# Crystals of two elements: formation energies

The table below lists the formation energies of 10 crystals of two elements, calculated with PBEsol in Quantum ESPRESSO 7.5. Whereas the other quantities were calculated, the mean atomic mass is fixed by the chemical formula.

```
crystal  structure  formation energy (eV/atom)  mean atomic mass (u)
Ag2W3         Fmmm                       0.271                153.45
Ge2Pb         P3m1                       0.216                117.49
Nb3Hg        Pm-3n                       0.063                119.83
BiP            R3m                       0.061                119.98
Si5Ge9         R3m                       0.016                 56.72
NbFe3        Fm-3m                      -0.073                 65.11
MoN      rock salt                      -0.246                 54.98
Ta6Co7        R-3m                      -0.260                115.25
Pt2Si         Pnma                      -0.661                139.41
HfOs     CsCl type                      -0.672                184.36
```

The highest formation energy in the table belongs to Ag2W3, at 0.271 eV/atom, while the lowest is that of HfOs, at -0.672 eV/atom. There is no evident relation in this table between the mean atomic mass of a crystal and its formation energy. In mean atomic mass, Ge2Pb and Ta6Co7 are almost equal, at 117.49 u and 115.25 u. In formation energy, by contrast, they differ distinctly, at 0.216 eV/atom and -0.260 eV/atom.